**Sheets that contain hafnium: calculated ionisation energy and band gap**

The following table gives the ionisation energy and band gap of 8 sheets that contain hafnium, as calculated with LAK in VASP. The atomic positions and cell shapes were taken from an earlier relaxation with PBE+D3(BJ).

| crystal | form | ionisation energy (eV) | band gap (eV) |
|---|---|---|---|
| HfSeS | 2 layers | 6.11 | 1.2 |
| Hf2SnSe3S3 | 2 layers | 6.30 | 0.9 |
| HfS2 | 5 layers | 6.66 | 1.5 |
| HfSe2 | 4 layers | 5.84 | 0.9 |
| HfS3 | 2 layers | 6.35 | 1.7 |
| ZrHfSeS3 | 2 layers | 6.42 | 1.3 |
| ZrHfSe2S2 | 2 layers | 6.14 | 1.0 |
| ZrHf2S6 | 2 layers | 6.82 | 1.7 |

Separating the 5 crystals that contain selenium from the others gave a mean band gap of 1.1 eV for the former and 1.6 eV for the latter. Crystals with a larger band gap generally also had a higher ionisation energy. An exception to this tendency was HfSeS: its band gap was larger than that of Hf2SnSe3S3 (1.2 eV against 0.9 eV), yet its ionisation energy was lower (6.11 eV against 6.30 eV).